Calculated degree of spin polarisation near the Fermi level and net spin moment per atom across crystals of three elements

Using PBE in GPAW, we calculated the degree of spin polarisation near the Fermi level and net spin moment per atom of 8 crystals of three elements, and the results are listed below. For the record, PBEsol was used to relax the crystal structures before these values were calculated. The mean atomic mass is not a calculated result. It follows directly from the formula.

```
crystal    structure  mean atomic mass (u)  degree of spin polarisation (%)  net moment per atom (μB)
Mn3Ru3Sn2       P4mm                  88.2                            10.52                      1.05
Mn2FePt3        Pmmm                 125.2                            14.66                      1.86
CrTlTe2       P4/mmm                 127.9                            25.15                      1.04
FeCo3Si4          R3                  43.1                            36.58                      0.08
LaCo2P2       I4/mmm                  63.7                            38.17                      0.16
HfCo2Pt2      I4/mmm                 137.3                            46.95                      0.64
MnNiP          P-62m                  48.2                            64.69                      0.74
Co5Ni2Pt3     P4/mmm                  99.7                            71.56                      1.12
```

- Of all entries, Co5Ni2Pt3 has the highest degree of spin polarisation near the Fermi level at 71.56 %, and Mn3Ru3Sn2 has the lowest degree of spin polarisation near the Fermi level at 10.52 %.
- For these crystals, degree of spin polarisation near the Fermi level and net spin moment per atom do not follow each other in any clear way.
- A mean degree of spin polarisation near the Fermi level of 48.31 % applies to the 4 crystals that contain cobalt, against 28.75 % for all other entries.